Computed data for crystals that contain ruthenium: maximum zone-centre phonon frequency without LO shift, Poisson's ratio and Debye temperature

Listed below are the maximum zone-centre phonon frequency without LO shift, Poisson's ratio and Debye temperature of 13 crystals that contain ruthenium. All values were calculated with CHGNet 0.3.0 in the chgnet package.

| crystal | max. phonon at Γ, no LO shift (cm⁻¹) | Poisson's ratio | elastic Debye temperature (K) |
|---|---|---|---|
| TiRu2PbO6 (R3) | 482 | 0.42 | 256 |
| RuWO5 (Amm2) | 737 | 0.36 | 396 |
| ScRu (CsCl type) | 96 | 0.44 | 231 |
| TaRuO4 (Cmmm) | 615 | 0.40 | 320 |
| NbRu3 (Cu3Au type) | 108 | 0.46 | 173 |
| Sc2FeRuO6 (R3) | 482 | 0.38 | 390 |
| Fe2RuBiO6 (R3) | 572 | 0.36 | 295 |
| CsGaRu2O6 (P4/mmm) | 615 | 0.33 | 434 |
| Ba2TaRuO6 (Fm-3m) | 692 | 0.36 | 326 |
| FeRuBi2O6 (R3) | 647 | 0.36 | 229 |
| Ti2FeRuO6 (R3) | 466 | 0.43 | 313 |
| AlRu (CsCl type) | 164 | 0.39 | 340 |
| Li4Co3RuO8 (R-3m) | 568 | 0.33 | 455 |

The maximum zone-centre phonon frequency without LO shift is highest for RuWO5 (737 cm⁻¹) and lowest for ScRu (96 cm⁻¹). A higher maximum zone-centre phonon frequency without LO shift mostly goes with a lower Poisson's ratio.

RuWO5 runs against this tendency: its maximum zone-centre phonon frequency without LO shift is higher than that of CsGaRu2O6 (737 cm⁻¹ vs. 615 cm⁻¹), but its Poisson's ratio is higher (0.36 vs. 0.33). The same holds for Ba2TaRuO6 and Li4Co3RuO8: although the maximum zone-centre phonon frequency without LO shift of Ba2TaRuO6 (692 cm⁻¹) is higher than that of Li4Co3RuO8 (568 cm⁻¹), the Poisson's ratio of Ba2TaRuO6 (0.36) is higher than that of Li4Co3RuO8 (0.33). Crystals that contain oxygen (10 in the table) average 588 cm⁻¹ in maximum zone-centre phonon frequency without LO shift, the others 123 cm⁻¹.